### Crystals that contain copper, calculated minimum optical phonon frequency, elastic constant C33 and effective hole mass

The table below lists the minimum optical phonon frequency, elastic constant C33 and effective hole mass of 13 crystals that contain copper, calculated with PBEsol in VASP 6.6.1.

```
crystal,structure,min. optical phonon at Γ (cm⁻¹),C33 (GPa),hole mass (mₑ)
NaCuS,P4/nmm,89.3,84.11,0.283
NbCu3Te3Se,R3m,59.1,60.60,0.361
Cu2BrCl,P3m1,28.9,90.22,0.556
KCu3O2,R-3m,71.3,57.42,3.286
CuAg2PS4,I-4,15.0,85.02,0.809
CuI,wurtzite,38.4,87.31,0.441
CuBr,wurtzite,37.2,88.56,0.426
CuSeCN,R3m,121.6,188.10,0.472
NaTiCuN2,P-4m2,105.4,104.60,1.449
HfCu2HgS4,I-42m,39.7,99.98,1.040
CuBSe2,I-42d,73.0,139.74,0.329
CuAsS2,P3m1,33.2,156.52,0.307
Be2InCuS4,I-42m,106.4,128.44,0.485
```

Sorting the entries by effective hole mass did not bring any order into the elastic constant C33. The effective hole mass was largest for KCu3O2 (3.286 mₑ) and smallest for NaCuS (0.283 mₑ).